Calculations with PBEsol in VASP 6.6.1 supply the formation energy and maximum atomic spin moment of the 8 crystals of space group I422 gathered in the following table. The mean atomic mass in the table is not a result of the calculations but follows from the formula.

| crystal | formation energy (eV/atom) | mean atomic mass (u) | max. spin moment of an atom (μB) |
|---|---|---|---|
| MnFePb4 | 0.27 | 157 | 3.23 |
| FePdPb4 | 0.06 | 165 | 2.57 |
| MnFeSn4 | -0.06 | 98 | 2.19 |
| FePdSn4 | -0.21 | 106 | 1.44 |
| MnFeGe4 | -0.15 | 67 | 1.36 |
| SrCaCo8Sn4 | -0.12 | 77 | 1.18 |
| Co4BC | 0.02 | 43 | 0.91 |
| Ta2NbVSe16 | -0.53 | 88 | 0.55 |

Crystals with a higher mean atomic mass mostly have a larger maximum atomic spin moment as well. Against this tendency, Ta2NbVSe16 has a higher mean atomic mass than MnFeGe4 (88 u against 67 u) but a smaller maximum atomic spin moment (0.55 μB against 1.36 μB).